### Computed cohesive energies for a set of crystals that contain strontium

For 7 crystals that contain strontium, the cohesive energies were determined by calculation. The method was AFQMC and the code was the unnamed code. Structural relaxation was carried out beforehand at the r2SCAN level. The mean atomic mass listed in the table is obtained from the composition alone and not from the calculations.

| crystal | structure | cohesive energy (eV/atom) | mean atomic mass (u) |
|---|---|---|---|
| SrZn2O3 | Immm | 4.227 | 44.4 |
| SrBiAsO6 | P312 | 4.336 | 51.9 |
| BaSrO4 | Cmmm | 4.511 | 48.2 |
| SrPbO2 | P4/mmm | 4.686 | 81.7 |
| SrO | P6_3/mmc | 5.104 | 51.8 |
| SrO | NiAs type | 5.107 | 51.8 |
| Sr2SiO4 | I4/mmm | 5.812 | 38.2 |

No clear relationship between the cohesive energy and the mean atomic mass emerges from this table. Of the crystals considered, Sr2SiO4 has the highest cohesive energy, at 5.812 eV/atom, whereas SrZn2O3 has the lowest, at 4.227 eV/atom.